## Point defects in crystals that contain germanium: maximum gap near the Fermi level, maximum shift of a host atom and outward shift of the neighbours

I calculated the maximum gap near the Fermi level, maximum shift of a host atom and outward shift of the neighbours for 12 point defects in crystals that contain germanium with PBEsol, using GPAW, and put the results in the table below.

```
crystal,crystal structure,defect,max. gap near the Fermi level (eV),max. shift of a host atom (Å),mean outward shift of neighbours (Å)
GeTe,R3m,"Ge-on-Te antisite, +1% biaxial strain in the (0001) plane, cell of 32 atoms",0.288,0.32,-0.21
GeSb2Te4,–,"Ge vacancy, sheet, cell of 27 atoms",0.291,0.30,-0.29
SiGe2,F222,"Si-on-Ge antisite (next to 2 Ge and 2 Si), −1% biaxial strain in the (110) plane, cell of 30 atoms",0.309,0.04,-0.04
Si3Ge,R3m,"Ge-on-Si antisite (next to 4 Si), cell of 64 atoms",0.419,0.04,0.04
Ge2SeS,–,"Se-on-Ge antisite (next to 2 S and 1 Se), sheet, cell of 32 atoms",0.439,0.51,0.10
SiGe,zinc blende,"Si-on-Ge antisite, cell of 32 atoms",0.489,0.04,-0.04
HfGe2N4,R3m,"Ge-on-Hf antisite (6-fold site), cell of 28 atoms",1.097,0.12,-0.11
HfSiGe4N8,C2/m,"Ge vacancy (6-fold site), cell of 27 atoms",1.226,0.83,0.37
Ge2SiN4,P2_1/m,"Ge vacancy (site 2 of 2), cell of 27 atoms",2.122,0.20,0.02
MgGeN2,R-3m,"Mg vacancy, cell of 27 atoms",2.642,0.07,0.07
MgZnGe2O6,R3,"Zn-on-Ge antisite (site 2 of 2), cell of 40 atoms",2.643,0.14,0.09
SiGeO4,P2_1,"Ge-on-Si antisite, cell of 24 atoms",3.736,0.16,0.12
```

The largest maximum gap near the Fermi level here belongs to the Ge-on-Si antisite in SiGeO4, at 3.736 eV. The smallest maximum gap near the Fermi level belongs to the Ge-on-Te antisite in GeTe, at 0.288 eV. Crystals with a larger maximum gap near the Fermi level mostly have a larger outward shift of the neighbours as well, though not in every case. One exception is the Ge vacancy in Ge2SiN4 compared with the Se-on-Ge antisite in Ge2SeS: the maximum gap near the Fermi level of the Ge vacancy in Ge2SiN4 is larger (2.122 eV against 0.439 eV), but its outward shift of the neighbours is smaller, at 0.02 Å against 0.10 Å. The Ge-on-Hf antisite in HfGe2N4 and the Ge-on-Si antisite in Si3Ge are another exception: the Ge-on-Hf antisite in HfGe2N4 has the larger maximum gap near the Fermi level (1.097 eV against 0.419 eV), but its outward shift of the neighbours is smaller (−0.11 Å against 0.04 Å).